## A look at lattice parameter c and density in crystals of space group P6_3/m that contain sulfur

For 6 crystals of space group P6_3/m that contain sulfur, the lattice parameter c and density listed here come from calculations with PBE, carried out in VASP.

```json
[
  {"crystal": "V3S4", "c (Å)": 3.2442, "density (g/cm³)": 4.020},
  {"crystal": "Sb3S4", "c (Å)": 3.7890, "density (g/cm³)": 4.559},
  {"crystal": "NaMo3S3", "c (Å)": 4.4318, "density (g/cm³)": 4.849},
  {"crystal": "Nb3S4", "c (Å)": 3.3889, "density (g/cm³)": 4.965},
  {"crystal": "TlFe3S3", "c (Å)": 4.1352, "density (g/cm³)": 5.805},
  {"crystal": "Ta3S4", "c (Å)": 3.3378, "density (g/cm³)": 8.233}
]
```

V3S4 has the smallest lattice parameter c in the table (3.2442 Å), and NaMo3S3 the largest (4.4318 Å). Knowing the density of a crystal here says little about its lattice parameter c, as the two do not follow each other in any clear way. The series V3S4 3.2442 Å, Nb3S4 3.3889 Å, Ta3S4 3.3378 Å shows no steady trend in the lattice parameter c as one element is swapped for its heavier group neighbours. With PBE, volumes are usually a bit larger than in measurements, so the resulting densities are slightly low.